Calculated density of states near the Fermi level and substitution energy of hafnium-doped crystals

Here you find 11 hafnium-doped crystals with their density of states near the Fermi level and substitution energy, each calculated with r2SCAN in the unnamed code.

| crystal | crystal structure | defect | DOS within 0.4 eV of the Fermi level (states/eV per atom) | substitution energy (eV) |
|---|---|---|---|---|
| TaW2Si6 | C2/m | Hf-doped, cell of 45 atoms | 0.2 | 0.417 |
| Ti3AlC2 | P6_3/mmc | Hf-doped, cell of 48 atoms | 0.3 | 0.265 |
| Zr5Al2C3 | R-3m | Hf-doped, cell of 30 atoms | 0.3 | -0.032 |
| ZrTi2N3 | I4/mmm | Hf-doped, cell of 30 atoms | 0.4 | -0.002 |
| TiB | Pnma | Hf-doped, cell of 32 atoms | 0.5 | 0.515 |
| ZrTiH2 | Pmmm | Hf-doped, cell of 32 atoms | 0.5 | -0.099 |
| Zr5Ga3O | P6_3/mcm | Hf-doped, cell of 36 atoms | 0.5 | 0.262 |
| Ti5Nb | P6/mmm | Hf-doped, cell of 36 atoms | 1.1 | 0.085 |
| Sc9ZrIn2 | P4/mmm | Hf-doped, cell of 24 atoms | 1.3 | 0.006 |
| V5Mo | P-3m1 | Hf-doped, cell of 36 atoms | 1.3 | 1.009 |
| Pa | fcc | Hf-doped, cell of 27 atoms | 1.7 | 0.220 |

The density of states near the Fermi level ranges from 0.2 states/eV per atom for Hf-doped TaW2Si6 up to 1.7 states/eV per atom for Hf-doped Pa. This set of crystals shows no clear link between density of states near the Fermi level and substitution energy.